Elastic constant C11 and Young's modulus of crystals that contain silicon: calculated values

The table lists the elastic constant C11 and Young's modulus of 15 crystals that contain silicon, as calculated at the PET-OMat-S level with UPET.

| crystal | C11 (GPa) | Young's modulus (GPa) |
|---|---|---|
| TaV5Si2C4 (P-3m1) | 373 | 331 |
| VSi3C4 (P3m1) | 404 | 294 |
| Nb2VSi5Ge (I4mm) | 209 | 244 |
| GaFe6Si (R-3m) | 300 | 171 |
| Si5Ge (I-4m2) | 169 | 141 |
| ZrNbSiGe (R3m) | 186 | 123 |
| Co2PtRuSi8 (R3m) | 204 | 121 |
| LaNiPtSi2 (I4mm) | 192 | 113 |
| CoPtRuSi6 (P3m1) | 204 | 107 |
| Si5Sn3 (R3m) | 114 | 94 |
| HfV2Si (Heusler) | 152 | 90 |
| ZrSiGe2 (P3m1) | 74 | 50 |
| MgAg2SiSe4 (I-42m) | 60 | 40 |
| PdIrSi2 (P4/mmm) | 217 | 39 |
| Cs3NbAl2Si3 (P-62m) | 74 | 37 |

A higher elastic constant C11 is, in most cases, accompanied by a higher Young's modulus. PdIrSi2 goes against this: its elastic constant C11 is higher than that of Si5Ge (217 GPa against 169 GPa), yet its Young's modulus is lower (39 GPa against 141 GPa).